The table below lists the density and formation energy of 8 crystals that contain vanadium, all calculated with optB86b-vdW in VASP 6.6.1.

| crystal | density (g/cm³) | formation energy (eV/atom) |
|---|---|---|
| Ta2VSi6 (Fmmm) | 7.59 | -0.3647 |
| VNi4Mo (Pmmm) | 9.05 | -0.1769 |
| VNi2Si (Heusler) | 7.13 | -0.3705 |
| VMoN2 (P-6m2) | 7.83 | -0.8619 |
| V5Mo3 (P4/mmm) | 8.08 | -0.1023 |
| ZrVW (Imma) | 10.44 | -0.0871 |
| HfV2H4 (I4_1/a) | 8.36 | -0.3311 |
| HfTi2VN4 (Pmm2) | 8.06 | -1.6752 |

The density ranges from 7.13 g/cm³ for VNi2Si up to 10.44 g/cm³ for ZrVW. As a rule, crystals with a higher density also have a higher formation energy, though there are exceptions. Compared with Ta2VSi6, HfTi2VN4 has the higher density (8.06 g/cm³ against 7.59 g/cm³), yet its formation energy of -1.6752 eV/atom is lower than the -0.3647 eV/atom of Ta2VSi6. Compare V5Mo3 with HfTi2VN4. Their density is almost identical, at 8.08 g/cm³ and 8.06 g/cm³, yet the formation energy is -0.1023 eV/atom for V5Mo3 and -1.6752 eV/atom for HfTi2VN4.